# Films that contain manganese: density of states near the Fermi level and maximum atomic spin moment

Calculated values (r2SCAN+rVV10, the unnamed code) of the density of states near the Fermi level and maximum atomic spin moment are tabulated for 7 films that contain manganese. The calculations used structures previously relaxed with PBEsol.

```
crystal,crystal structure,film,DOS within 0.2 eV of the Fermi level (states/eV per atom),max. spin moment of an atom (μB)
Mn3Sn(0001),P6_3/mmc,8.5 Å,0.923,3.515
MnPt3(111),Cu3Au type,6.7 Å,0.811,4.237
ZrMn2(10-10),P6_3/mmc,4.2 Å,0.797,3.547
LaMnAs(100),P4/nmm,8.0 Å,0.770,2.639
MgMnGe(100),P4/nmm,5.7 Å,0.550,3.329
LaMnSi2(001),Cmcm,8.0 Å,0.530,3.155
MnCo2Si(110),Heusler,7.9 Å,0.468,3.592
```

In this set, the maximum atomic spin moment and the density of states near the Fermi level appear unrelated. Maximum atomic spin moment: maximum for MnPt3(111) (4.237 μB), minimum for LaMnAs(100) (2.639 μB).